**Crystals of space group C2/m: Poisson's ratio, mean nearest-neighbour distance, shear modulus and bulk modulus**

For 8 crystals of space group C2/m we calculated the Poisson's ratio, mean nearest-neighbour distance, shear modulus and bulk modulus with SevenNet-l3i5, using SevenNet 0.13.0, and the results are collected in the following table.

```
crystal,Poisson's ratio,mean nearest-neighbour distance (Å),shear modulus (GPa),bulk modulus (GPa)
TaNbC2,0.2780,2.240,162,310.92
FeNiMo4B4,0.3252,2.093,120,302.30
YAl3O6,0.2737,1.846,72,135.85
NaLi2Rh3O6,0.3562,2.116,42,130.55
La2TeSO2,0.3178,2.427,30,71.83
Bi4PIO4,0.2748,2.427,25,46.88
NiCuPd2Sn4,0.4178,2.614,16,91.88
Ca4TeCI2,0.2443,2.794,13,21.52
```

The highest shear modulus belongs to TaNbC2 (162 GPa). The lowest shear modulus belongs to Ca4TeCI2 (13 GPa). On the whole, the bulk modulus goes up with the shear modulus: where the shear modulus is higher, the bulk modulus tends to be higher too. Not every pair fits. La2TeSO2 has a shear modulus of 30 GPa and NiCuPd2Sn4 one of 16 GPa, so the shear modulus of La2TeSO2 is higher, but the bulk modulus of La2TeSO2 is lower: 71.83 GPa, compared with 91.88 GPa for NiCuPd2Sn4.